**Calculated minimum direct gaps for a set of crystals that contain fluorine**

For 17 crystals that contain fluorine, the minimum direct gaps were computed with HSEsol in VASP 6.6.1. The table shows them. The crystal structures had been relaxed with PBEsol before these calculations. The mean atomic mass is not an output of the calculations but is fixed by the formula.

```
crystal             minimum direct gap (eV)  mean atomic mass (u)
PbF2 (P2_12_12_1)                      5.55                 81.73
PbF2 (fluorite)                        5.79                 81.73
BaClF (P4/nmm)                         6.67                 63.93
CsKF2 (P4/mmm)                         7.03                 52.50
SnF2 (P2_12_12_1)                      4.82                 52.24
SrClF (P4/nmm)                         7.18                 47.36
Rb4TiPtF12 (P-3m1)                     4.93                 45.16
SrF2 (fluorite)                        9.08                 41.87
InHF2 (P4/mmm)                         3.78                 38.46
CsKNiF6 (F-43m)                        4.29                 38.30
Rb2NiF6 (Fm-3m)                        4.40                 38.18
NiF2 (rutile)                          5.73                 32.23
YHF2 (P4/mmm)                          5.56                 31.98
CaClF (P4/nmm)                         7.13                 31.51
NaAgH2F4 (C2/m)                        4.45                 26.11
ScHF2 (P4/mmm)                         4.70                 20.99
MgF2 (Pa-3)                            9.18                 20.77
```

MgF2 has the largest minimum direct gap in the table (9.18 eV). The smallest minimum direct gap belongs to InHF2 (3.78 eV). The minimum direct gap does not follow the mean atomic mass in any clear way in this set. Down one group, with the rest of the formula fixed, the minimum direct gap has no consistent direction: CaClF 7.13 eV, SrClF 7.18 eV, BaClF 6.67 eV. Averaged over the 4 crystals that contain hydrogen, the minimum direct gap is 4.62 eV, against 6.29 eV for the rest. CsKF2 and SnF2 show that a similar mean atomic mass need not mean a similar minimum direct gap: 52.50 u and 52.24 u, but 7.03 eV and 4.82 eV.